Using FLEUR and LDA, I worked out the densities of states near the Fermi level of 9 crystals that contain titanium. The results are gathered in the table. The structures themselves come from an earlier relaxation with PBEsol. I include the mean atomic mass for reference. It depends only on the formula.

| crystal | structure | mean atomic mass (u) | DOS within 0.2 eV of the Fermi level (states/eV per atom) |
|---|---|---|---|
| TiB2 | P6/mmm | 23 | 0.1 |
| TiCdTeO2 | P4/mmm | 64 | 0.2 |
| HfTiW2Si4 | Pm | 88 | 0.4 |
| TiTaNb2Rh4 | Amm2 | 103 | 0.5 |
| TiB | Pnma | 29 | 0.5 |
| TiTaAlRu | Pmmm | 89 | 0.9 |
| Ti3Ta2CuRh4 | P4mm | 98 | 1.0 |
| Ti2N | CdI2 type | 37 | 1.1 |
| Ti2Ni | antifluorite | 51 | 1.8 |

The densities of states near the Fermi level range from 0.1 states/eV per atom for TiB2 up to 1.8 states/eV per atom for Ti2Ni. The mean atomic mass tells me little about the density of states near the Fermi level here. The two do not seem to be related in any clear way.